## Data for crystals that contain tungsten: formation energy, mean nearest-neighbour distance and density

The table below lists the formation energy, mean nearest-neighbour distance and density of 9 crystals that contain tungsten, as I calculated them with PBEsol in VASP 6.6.1. No calculation was needed for the mean atomic mass, since the formula fixes it.

| crystal | formation energy (eV/atom) | mean atomic mass (u) | mean nearest-neighbour distance (Å) | density (g/cm³) |
|---|---|---|---|---|
| W2MoTeO12 (P1) | -1.82 | 48.95 | 1.8368 | 6.095 |
| WSiS5 (I4mm) | 0.13 | 53.18 | 2.2297 | 3.083 |
| NbRuW2O8 (Cmmm) | -2.04 | 57.47 | 1.9745 | 8.653 |
| TiCo6W (P-6m2) | -0.23 | 73.16 | 2.4360 | 11.015 |
| Ti2TaWN2 (P4mm) | -0.66 | 81.42 | 2.1429 | 11.236 |
| Ta3WMo2N6 (P3) | -0.89 | 83.55 | 2.0503 | 12.610 |
| TaWC2 (Pmm2) | -0.22 | 97.20 | 2.2048 | 14.937 |
| TiW (P3m1) | 0.28 | 115.85 | 2.7473 | 11.872 |
| AlGaW6 (Pm-3) | -0.02 | 149.97 | 2.5481 | 16.380 |

- Of the crystals listed, AlGaW6 has the highest density (16.380 g/cm³) and WSiS5 the lowest density (3.083 g/cm³).
- In most pairs of crystals, the one with the higher density also has the higher mean atomic mass.
- I note W2MoTeO12 and WSiS5 as one departure from the rule. The density of W2MoTeO12 (6.095 g/cm³) is higher than that of WSiS5 (3.083 g/cm³), and still its mean atomic mass, 48.95 u, is lower than 53.18 u.
- I find WSiS5 to be less dense than W2MoTeO12 despite its heavier atoms. Each atom occupies more space (28.639 Å³ against 13.337 Å³), and that accounts for the difference.

Not all of the crystals here are known to be makeable, and calculations of this kind do not decide it. Some exist only on paper.